Summary: net spin moment per atom and formation energy of crystals that contain selenium

The table lists the net spin moment per atom and formation energy of 17 crystals that contain selenium, which I calculated with PBE in Quantum ESPRESSO. Only the mean atomic mass is not a calculated quantity here, since it follows from the formula.

| crystal | structure | net moment per atom (μB) | formation energy (eV/atom) | mean atomic mass (u) |
|---|---|---|---|---|
| Cs2Mn3SeN2 | P6/mmm | 1.72 | 0.087 | 67.20 |
| Fe3Se2S | P-3m1 | 0.96 | −0.104 | 59.59 |
| CrSe | wurtzite | 2.00 | −0.173 | 65.48 |
| MnHg5Te4Se2 | Cm | 0.41 | −0.173 | 143.85 |
| MnPtSe2 | P-3m1 | 0.00 | −0.193 | 101.99 |
| MnCdTeSe | I-4m2 | 1.25 | −0.379 | 93.48 |
| MnCd5Te4Se2 | Cm | 0.42 | −0.457 | 107.11 |
| MnZn5Te4Se2 | Cm | 0.42 | −0.477 | 87.52 |
| MnCdSe2 | I-42d | 0.00 | −0.549 | 81.32 |
| MgMn5Se3S3 | P3m1 | 2.08 | −0.601 | 52.67 |
| TaNb2VSe8 | Cmmm | 0.14 | −0.616 | 87.46 |
| BaSrCrBiSe6 | F-43m | 0.25 | −0.764 | 95.98 |
| BaV2PbSe6 | P-6m2 | 0.16 | −0.815 | 92.02 |
| MgMnSe2 | P-3m1 | 1.25 | −0.837 | 59.30 |
| LaFeSe3 | cubic perovskite | 0.60 | −0.856 | 86.33 |
| Mg5MnTe4Se2 | Cm | 0.42 | −0.866 | 70.40 |
| BaCoSeO | Cmcm | 0.75 | −1.382 | 72.81 |

Broadly, the net spin moment per atom falls as the mean atomic mass rises across the table, though not in every case. This does not hold for MnCd5Te4Se2 and MnCdSe2. With 107.11 u against 81.32 u, MnCd5Te4Se2 has the higher mean atomic mass, yet its net spin moment per atom is larger: 0.42 μB against 0.00 μB. I also see the tendency broken for MnCdTeSe against Mg5MnTe4Se2. With 93.48 u, MnCdTeSe has a higher mean atomic mass than Mg5MnTe4Se2 (70.40 u), while its net spin moment per atom (1.25 μB) is larger than that of Mg5MnTe4Se2 (0.42 μB). MnCdTeSe and BaV2PbSe6 have nearly the same mean atomic mass (93.48 u and 92.02 u) but clearly different net spin moments per atom (1.25 μB and 0.16 μB).